Density and degree of spin polarisation near the Fermi level of crystals of space group P4mm that contain platinum

For 7 crystals of space group P4mm that contain platinum, density and degree of spin polarisation near the Fermi level were calculated with r2SCAN using VASP and are tabulated below.

| crystal | density (g/cm³) | degree of spin polarisation (%) |
|---|---|---|
| Fe3CoNiPt | 10.79 | 71 |
| MnFePdPt | 11.68 | 65 |
| TiFeNiPt | 10.92 | 66 |
| Fe3NiPdPt | 11.05 | 74 |
| FeCoNiPt | 12.20 | 52 |
| FeNi4Pd2Pt | 11.55 | 68 |
| CoNi4Pd2Pt | 11.68 | 62 |

FeCoNiPt has the highest density (12.20 g/cm³), Fe3CoNiPt the lowest density (10.79 g/cm³). On the whole, the density is lower where the degree of spin polarisation near the Fermi level is higher. The trend does not hold for Fe3NiPdPt and Fe3CoNiPt. Fe3NiPdPt has the higher degree of spin polarisation near the Fermi level, 74 % against 71 %, but its density is higher, 11.05 g/cm³ against 10.79 g/cm³.